## A table of crystals of space group I-4 that contain oxygen and their refractive index and longitudinal speed of sound

The table lists 10 crystals of space group I-4 that contain oxygen. For each one it gives the refractive index and longitudinal speed of sound. All values were calculated with PBEsol in VASP 6.6.1.

```
crystal     long-wavelength refractive index  longitudinal speed of sound (km/s)
YScV2O8                                 2.37                                 7.2
BaSrHfTiO6                              2.32                                 6.6
LuYV2O8                                 2.29                                 6.3
SiGeSn2O8                               2.19                                 6.6
Ba2WMoO8                                1.90                                 4.1
LiSnBO4                                 1.86                                 5.6
BAsO4                                   1.76                                 5.5
K2BaGeO4                                1.72                                 3.7
RbKTc2O8                                1.67                                 3.1
MgSO4                                   1.40                                 3.3
```

The refractive index ranges from 1.40 for MgSO4 up to 2.37 for YScV2O8. Sort the crystals by refractive index, and the longitudinal speed of sound mostly climbs along with it. Not every crystal fits. LuYV2O8 has a higher refractive index than SiGeSn2O8, 2.29 against 2.19. Yet its longitudinal speed of sound is lower, 6.3 km/s against 6.6 km/s.